This table holds minimum optical phonon frequency and maximum zone-centre phonon frequency without LO shift of 10 crystals of four elements. None of it is measured. I calculated everything with PBE+D3 in VASP. The mean atomic mass is not computed. I derived it from the formula.

| crystal | structure | min. optical phonon at Γ (cm⁻¹) | max. phonon at Γ, no LO shift (cm⁻¹) | mean atomic mass (u) |
|---|---|---|---|---|
| CdHgTeSe | Pmm2 | 15.9 | 172.7 | 129.89 |
| ZnHgTeSe | Pmm2 | 19.5 | 184.4 | 118.14 |
| MgHgTeSe | Pmm2 | 22.9 | 280.8 | 107.87 |
| CaLiGaAs2 | P3m1 | 80.1 | 372.0 | 53.32 |
| AlInAsP | R3m | 66.1 | 372.1 | 61.92 |
| Na2TlAgO2 | I4mm | 42.2 | 503.1 | 65.04 |
| Na2InAgO2 | I4mm | 30.6 | 503.9 | 50.11 |
| KNa2AgO2 | I4mm | 92.2 | 518.2 | 37.49 |
| HgSnCO | R3m | 36.2 | 582.4 | 86.83 |
| GaInCu2O4 | P-3m1 | 43.2 | 702.6 | 46.95 |

Of all entries, KNa2AgO2 has the highest minimum optical phonon frequency (92.2 cm⁻¹) and CdHgTeSe the lowest (15.9 cm⁻¹). The minimum optical phonon frequency and the mean atomic mass tend to move in opposite directions here. Compare CaLiGaAs2 and GaInCu2O4. The minimum optical phonon frequency of CaLiGaAs2 is higher (80.1 cm⁻¹ against 43.2 cm⁻¹), but its mean atomic mass, 53.32 u, is higher than that of GaInCu2O4, 46.95 u. Crystals that contain selenium (3 of them) show a mean minimum optical phonon frequency of 19.4 cm⁻¹. The others show 55.8 cm⁻¹.